Using HSE06 calculations run in Quantum ESPRESSO 7.5, the band gaps were determined for 14 crystals that contain titanium. The results are shown below. Before these calculations, the structures were relaxed with a different method, PBEsol. Unlike the other columns, the mean atomic mass does not come from the calculations. It is fixed by the formula of each crystal.

| crystal | band gap (eV) | mean atomic mass (u) |
|---|---|---|
| HfTiNi2Si2 (P-4m2) | 0.998 | 66.65 |
| Ba2HfTiO6 (P4/mmm) | 3.818 | 59.70 |
| BaSrHfTiO6 (I-4) | 4.051 | 54.73 |
| Sr2HfTiO6 (I4/m) | 4.241 | 49.76 |
| Rb2TiCl6 (Fm-3m) | 3.482 | 47.94 |
| Y2HfTiO7 (Imma) | 4.603 | 46.92 |
| BaTiO3 (cubic perovskite) | 3.193 | 46.64 |
| BaTiO3 (Pm) | 3.316 | 46.64 |
| ZrHfTi2O8 (Imm2) | 3.939 | 41.12 |
| SrTiO3 (cubic perovskite) | 3.358 | 36.70 |
| TiZnO3 (R-3) | 4.755 | 32.25 |
| ZrTiSi2O8 (Pm) | 6.005 | 26.94 |
| TiSiC2 (P6_3mc) | 1.869 | 24.99 |
| TiSiO4 (Cmmm) | 2.683 | 23.32 |

Neither a rising nor a falling tendency of the band gap with the mean atomic mass can be made out in these data. At 6.005 eV, the band gap of ZrTiSi2O8 is largest among these crystals, and at 0.998 eV, that of HfTiNi2Si2 is smallest.